# Table of refractive indices at 589 nm with excitons: crystals that contain zinc

Below are the refractive indices at 589 nm with excitons of 19 crystals that contain zinc, as calculated using HSE06+BSE in VASP 6.6.1. The crystal structures were relaxed beforehand with r2SCAN. The mean atomic mass column comes from the formula alone and involves no calculation.

<table>
<tr><th>crystal</th><th>mean atomic mass (u)</th><th>refractive index at 589 nm, with excitons</th></tr>
<tr><td>ZnGa2O4 (spinel)</td><td>38</td><td>2.022</td></tr>
<tr><td>SrZnO2 (Cmcm)</td><td>46</td><td>2.062</td></tr>
<tr><td>MgZnO2 (Pmmn)</td><td>30</td><td>1.979</td></tr>
<tr><td>ZnAlNO (Pmc2_1)</td><td>31</td><td>2.131</td></tr>
<tr><td>Mg3ZnO4 (Cmmm)</td><td>25</td><td>1.896</td></tr>
<tr><td>MgZn3O4 (Pmmm)</td><td>36</td><td>2.124</td></tr>
<tr><td>ZnBeSe2 (P-4m2)</td><td>58</td><td>2.696</td></tr>
<tr><td>MgZnS2 (R3m)</td><td>38</td><td>2.402</td></tr>
<tr><td>ZnSiO3 (R3c)</td><td>28</td><td>1.915</td></tr>
<tr><td>Sr3ZnO4 (Cmmm)</td><td>49</td><td>2.137</td></tr>
<tr><td>HfZn2SiO6 (R3)</td><td>43</td><td>2.017</td></tr>
<tr><td>MgZn2O3 (Cmc2_1)</td><td>34</td><td>2.036</td></tr>
<tr><td>MgZn3SeS3 (R3m)</td><td>49</td><td>2.587</td></tr>
<tr><td>Zn3BeSeS3 (R3m)</td><td>48</td><td>2.625</td></tr>
<tr><td>ZnSnO3 (R3c)</td><td>46</td><td>2.099</td></tr>
<tr><td>Ca3ZnO4 (Cmmm)</td><td>31</td><td>2.055</td></tr>
<tr><td>Mg6ZnO7 (I4/mmm)</td><td>23</td><td>1.787</td></tr>
<tr><td>MgZn3O4 (Cmmm)</td><td>36</td><td>2.116</td></tr>
<tr><td>Mg3ZnSi2O8 (R-3m)</td><td>23</td><td>1.754</td></tr>
</table>

The data suggest that the refractive index at 589 nm with excitons is generally higher for crystals with a higher mean atomic mass. This does not hold for every pair. HfZn2SiO6 has the higher mean atomic mass (43 u against 31 u for ZnAlNO), yet its refractive index at 589 nm with excitons is lower: 2.017 against 2.131. The highest refractive index at 589 nm with excitons belongs to ZnBeSe2 (2.696) and the lowest to Mg3ZnSi2O8 (1.754). It should be borne in mind that some of these crystals exist only on paper, and the calculations do not establish whether all of them can be made.